Computed net spin moment per atom and mean nearest-neighbour distance across crystals of space group Cmmm

For this table we calculated the net spin moment per atom and mean nearest-neighbour distance of 10 crystals of space group Cmmm, using r2SCAN as implemented in VASP. Unlike the other columns, the mean atomic mass is worked out from the formula alone.

| crystal | net moment per atom (μB) | mean atomic mass (u) | mean nearest-neighbour distance (Å) |
|---|---|---|---|
| Sr4Fe4O11 | 0.92 | 39.5 | 2.038 |
| MnFe4Co3 | 2.49 | 56.9 | 2.456 |
| LaNi2Pd3 | 0.23 | 95.9 | 2.637 |
| TiTaO4 | 0.14 | 48.8 | 2.004 |
| FeW | 0.00 | 119.8 | 2.612 |
| TaFeO4 | 0.83 | 50.1 | 1.986 |
| Nb3VO8 | 0.33 | 38.1 | 2.000 |
| VCdO3 | 0.20 | 42.3 | 1.893 |
| InFe5 | 2.25 | 65.7 | 2.503 |
| Mn3GaCo4 | 1.61 | 58.8 | 2.462 |

Of all entries, FeW has the smallest net spin moment per atom and MnFe4Co3 the largest, at 0.00 μB and 2.49 μB respectively. Knowing the mean nearest-neighbour distance of a crystal here tells you little about its net spin moment per atom. Grouping the rows helps here: the crystals that contain oxygen, 5 in all, have a mean net spin moment per atom of 0.48 μB, and the others have a mean of 1.32 μB.